We used SIESTA with LDA to calculate the volume per atom and formation energy of 10 crystals that contain silicon. The table shows the values.

```
crystal       structure  volume per atom (Å³)  formation energy (eV/atom)
Si3Ge2Sn5           R3m                 27.27                        0.11
AgAuHgSiTe4         I-4                 29.53                        0.09
Si5GeC4            Imm2                 11.74                        0.00
NiPdIr2SiGe3         Pm                 14.48                       -0.44
Ti3MoSi8           C222                 13.39                       -0.66
ZrSi2              Fddd                 16.01                       -0.66
HfTi2WSi4            Pm                 14.60                       -0.66
Pd2PtIrSi4           Pm                 14.24                       -0.71
Si3Ge3N8           R-3m                  9.07                       -0.95
WSiO4            I4_1md                  9.23                       -2.64
```

The volume per atom ranges from 9.07 Å³ for Si3Ge3N8 to 29.53 Å³ for AgAuHgSiTe4. There is a tendency for the formation energy to increase with the volume per atom. Compare ZrSi2 and Si5GeC4. The volume per atom is 16.01 Å³ for ZrSi2 and 11.74 Å³ for Si5GeC4. The formation energy of ZrSi2, -0.66 eV/atom, is nevertheless lower than that of Si5GeC4, 0.00 eV/atom. The volume per atom of Si3Ge3N8 (9.07 Å³) is close to that of WSiO4 (9.23 Å³). The formation energy, however, is -0.95 eV/atom for Si3Ge3N8 and -2.64 eV/atom for WSiO4.